### Maximum shift of a host atom and outward shift of the neighbours of point defects in crystals that contain selenium

The maximum shift of a host atom and outward shift of the neighbours of 8 point defects in crystals that contain selenium were calculated with PBEsol in SIESTA 5.4.2 and are listed below.

| crystal | crystal structure | defect | max. shift of a host atom (Å) | mean outward shift of neighbours (Å) |
|---|---|---|---|---|
| Hg2SeS | P3m1 | Se vacancy, −3% biaxial strain in the (0001) plane, cell of 35 atoms | 0.767 | −0.380 |
| Zn5HgSe6 | Pm | Zn vacancy (site 1 of 5), cell of 23 atoms | 0.314 | −0.185 |
| Zn2Cd2SeS3 | P3m1 | Zn vacancy (next to 3 S and 1 Se), cell of 31 atoms | 0.384 | −0.108 |
| MgZnSe2 | R3m | Zn vacancy, cell of 27 atoms | 0.300 | −0.102 |
| Zn3SeS2 | P3m1 | Zn vacancy (next to 4 S), cell of 23 atoms | 0.141 | −0.100 |
| Mg3Zn5Se4S4 | Pm | Zn vacancy (site 4 of 5), cell of 31 atoms | 0.129 | −0.074 |
| SrSe2 | I4/mcm | Sr vacancy, cell of 23 atoms | 0.167 | −0.011 |
| Zn3BeSeS3 | R3m | Zn-on-Be antisite, cell of 32 atoms | 0.152 | 0.132 |

The largest outward shift of the neighbours belongs to the Zn-on-Be antisite in Zn3BeSeS3, at 0.132 Å. The smallest belongs to the Se vacancy in Hg2SeS, at −0.380 Å. Crystals with a larger maximum shift of a host atom mostly have a smaller outward shift of the neighbours. The Sr vacancy in SrSe2 and the Zn vacancy in Zn3SeS2 go against this. The Sr vacancy in SrSe2 has the larger maximum shift of a host atom (0.167 Å against 0.141 Å), yet its outward shift of the neighbours is larger: −0.011 Å against −0.100 Å. The Zn-on-Be antisite in Zn3BeSeS3 and the Zn vacancy in Mg3Zn5Se4S4 also depart from the tendency: the maximum shift of a host atom of the Zn-on-Be antisite in Zn3BeSeS3, 0.152 Å, is larger than that of the Zn vacancy in Mg3Zn5Se4S4, 0.129 Å, but the outward shift of the neighbours of the Zn-on-Be antisite in Zn3BeSeS3, 0.132 Å, is larger than that of the Zn vacancy in Mg3Zn5Se4S4, −0.074 Å.